For 9 crystals with the bcc structure, the density and volume per atom below were calculated with PBE in the unnamed code.

```json
[
  {"crystal": "K", "density (g/cm³)": 0.9, "volume per atom (Å³)": 73.94},
  {"crystal": "Y", "density (g/cm³)": 4.5, "volume per atom (Å³)": 33.02},
  {"crystal": "Tl", "density (g/cm³)": 10.8, "volume per atom (Å³)": 31.49},
  {"crystal": "Lu", "density (g/cm³)": 9.8, "volume per atom (Å³)": 29.67},
  {"crystal": "As", "density (g/cm³)": 6.5, "volume per atom (Å³)": 19.09},
  {"crystal": "Nb", "density (g/cm³)": 8.5, "volume per atom (Å³)": 18.13},
  {"crystal": "Ti", "density (g/cm³)": 4.6, "volume per atom (Å³)": 17.24},
  {"crystal": "Mo", "density (g/cm³)": 10.1, "volume per atom (Å³)": 15.79},
  {"crystal": "N", "density (g/cm³)": 3.2, "volume per atom (Å³)": 7.24}
]
```

Across this table, volume per atom and density vary without a clear connection. Density in g/cm³ = 1.6605 × (mean atomic mass in u) / (volume per atom in Å³).